## Computed minimum direct gaps of crystals that contain oxygen

Calculations with PBE+rVV10L in VASP give the minimum direct gaps of 8 crystals that contain oxygen. The table collects the results. Each structure had first been relaxed with a different method, PBE. Unlike the other columns, the mean atomic mass requires no calculation. The formula determines it.

```
crystal          minimum direct gap (eV)  mean atomic mass (u)
AlBiO3 (R32)                        1.27                 56.79
In2O3 (R-3c)                        0.99                 55.53
TaNbO5 (Pmn2_1)                     2.84                 50.55
Y2O3 (R-3m)                         1.77                 45.16
Zr3TiO8 (I-42m)                     3.43                 37.46
ZrSiO4 (I4_1/a)                     4.26                 30.55
MgGeO3 (R-3)                        3.75                 28.99
MgSiO3 (R-3)                        5.76                 20.08
```

Crystals with a larger minimum direct gap tend to have a lower mean atomic mass. The rule is not strict. Not every pair follows this. AlBiO3 has a minimum direct gap of 1.27 eV, and In2O3 one of 0.99 eV. The mean atomic mass of AlBiO3 is higher, however, at 56.79 u compared with 55.53 u. Of all entries, MgSiO3 has the largest minimum direct gap (5.76 eV). At the other end stands In2O3, with 0.99 eV.